For 6 films that contain arsenic, the band gap, electron affinity and ionisation energy were computed with PBEsol using PySCF, and the results are collected in the following table. Prior to these calculations, the structures had been relaxed using r2SCAN.

```
crystal           crystal structure    film  band gap (eV)  electron affinity (eV)  ionisation energy (eV)
Al2BAsP2(100)                 I-4m2   3.6 Å            1.6                     3.6                   5.149
AlAs(001)                      Pa-3   3.5 Å            1.9                     3.7                   5.507
In5Sb3As2(11-20)                R3m   9.0 Å            0.7                     3.9                   4.610
In3SbAsP(100)                  Imm2   8.9 Å            0.6                     4.1                   4.723
AlIn2Sb2As(010)                Imm2  13.2 Å            0.4                     4.2                   4.542
In2AgAsSe2(100)               I-4m2   4.3 Å            0.3                     4.4                   4.647
```

Of the crystals listed, AlAs(001) has the largest band gap, 1.9 eV, and In2AgAsSe2(100) has the smallest band gap, 0.3 eV. The band gaps roughly run against the electron affinities, with the smaller band gaps found mostly among the crystals of larger electron affinity.

This does not hold for AlAs(001) compared with Al2BAsP2(100). With a larger electron affinity, 3.7 eV versus 3.6 eV, AlAs(001) nonetheless has a larger band gap, 1.9 eV versus 1.6 eV. The 3 crystals that contain aluminium have a mean band gap of 1.3 eV, against 0.5 eV for the rest.